Volume per atom and basal-plane lattice thermal conductivity at 300 K across crystals of space group R-3m

The table lists 7 crystals of space group R-3m with their volume per atom and basal-plane lattice thermal conductivity at 300 K. I calculated all values with PET-MAD-S 1.6 in UPET.

| crystal | volume per atom (Å³) | basal-plane lattice thermal conductivity at 300 K (W/(m K)) |
|---|---|---|
| RbBiS2 | 29.0 | 1 |
| RbTlO2 | 16.8 | 5 |
| KTlO2 | 15.7 | 5 |
| NaTlO2 | 13.4 | 6 |
| SiSn | 27.3 | 15 |
| B | 7.1 | 88 |
| B6P | 8.7 | 141 |

B6P has the highest basal-plane lattice thermal conductivity at 300 K here (141 W/(m K)), while RbBiS2 has the lowest (1 W/(m K)). Crystals with a larger volume per atom mostly have a lower basal-plane lattice thermal conductivity at 300 K, though not in every case. I note an exception in SiSn and KTlO2. The volume per atom is 27.3 Å³ for SiSn and 15.7 Å³ for KTlO2, and the basal-plane lattice thermal conductivity at 300 K is 15 W/(m K) and 5 W/(m K), so the basal-plane lattice thermal conductivity at 300 K of SiSn is higher. The 3 crystals that contain oxygen have a mean basal-plane lattice thermal conductivity at 300 K of 5 W/(m K). The others average 61 W/(m K).